### Electronic permittivity and minimum direct gap across a set of crystals that contain nitrogen

The table below collects the electronic permittivity and minimum direct gap of 10 crystals that contain nitrogen, all of them calculated with LDA in VASP.

```
crystal,electronic relative permittivity,minimum direct gap (eV)
Li2CN2 (I4/mmm),2.835,3.4
KNaH4N2 (Pm),2.995,1.9
MgBe2N2 (P-3m1),4.548,5.5
AlBN2 (P-4m2),4.767,3.0
GaAl3N4 (P-43m),4.792,3.4
HfSi2N4 (R3m),7.121,2.4
GaN (NiAs type),8.469,2.1
Th2SeN2 (I4/mmm),9.210,1.7
Sc3Ga2N5 (C2/m),9.635,1.4
Th2TeN2 (I4/mmm),10.220,1.5
```

The minimum direct gaps range from 1.4 eV for Sc3Ga2N5 up to 5.5 eV for MgBe2N2. Comparing the minimum direct gap with the electronic permittivity, one finds that a larger minimum direct gap goes with a lower electronic permittivity in most of the table. The tendency does not hold everywhere. Compared with KNaH4N2, GaAl3N4 has the larger minimum direct gap (3.4 eV against 1.9 eV) but an electronic permittivity that is higher, 4.792 against 2.995.